Substitution energy, change in volume per atom and distance to the site's neighbours across tin-doped crystals

Here we have 12 tin-doped crystals, and the table gives their substitution energy, change in volume per atom and distance to the site's neighbours as we calculate them with r2SCAN+rVV10 in the unnamed code.

```
crystal     crystal structure                      defect  substitution energy (eV)  change in volume (%)  mean distance to neighbours (Å)
GeBiSb3Se7               P3m1  Sn-doped, cell of 48 atoms                    -0.146                -0.528                            2.897
ScTaPb2O6                Pmm2  Sn-doped, cell of 40 atoms                     0.347                 0.080                            2.539
PbTiO3                   P4mm  Sn-doped, cell of 40 atoms                     0.374                 0.870                            2.594
HgTe              zinc blende  Sn-doped, cell of 32 atoms                     0.749                 1.757                            3.029
Al6Ge5                   R-3c  Sn-doped, cell of 44 atoms                     1.017                 1.270                            2.767
Al6Ni2CuPt               P3m1  Sn-doped, cell of 30 atoms                     1.096                 1.660                            2.537
AlFeCo2               Heusler  Sn-doped, cell of 32 atoms                     1.313                 2.078                            2.518
GeSe                     Pnma  Sn-doped, cell of 32 atoms                     2.075                 0.093                            2.721
ZnSe                 wurtzite  Sn-doped, cell of 36 atoms                     4.090                 1.526                            2.611
LiNbO3                    R3c  Sn-doped, cell of 40 atoms                     5.041                 4.891                            2.388
ZrO2                   P2_1/c  Sn-doped, cell of 24 atoms                     6.083                 0.204                            2.150
NbVO5                      Cm  Sn-doped, cell of 28 atoms                     6.338                -0.247                            2.033
```

The change in volume per atom runs from -0.528 % for Sn-doped GeBiSb3Se7 up to 4.891 % for Sn-doped LiNbO3. If we plot change in volume per atom against substitution energy for these crystals, we get no clear pattern. All defects here carry no charge. Their energies refer to atoms exchanged with the pure elements.